**Calculated Poisson's ratio and formation energy of crystals of space group Cmmm**

Each row gives the Poisson's ratio and formation energy of one of 7 crystals of space group Cmmm, as calculated with SevenNet-l3i5 in SevenNet 0.13.0.

| crystal | Poisson's ratio | formation energy (eV/atom) |
|---|---|---|
| Al8Ni5Cu2Ir | 0.4049 | -0.604 |
| Sc2GaInN4 | 0.2632 | -0.879 |
| LuTaO4 | 0.3086 | -3.210 |
| Lu3TaO7 | 0.2702 | -3.389 |
| Ge4TeSe3 | 0.2414 | -0.171 |
| Zn2SeO | 0.3601 | -0.940 |
| CoCu | 0.3568 | 0.113 |

Here Poisson's ratio and formation energy vary without a clear connection. The highest Poisson's ratio in the table belongs to Al8Ni5Cu2Ir (0.4049), the lowest to Ge4TeSe3 (0.2414).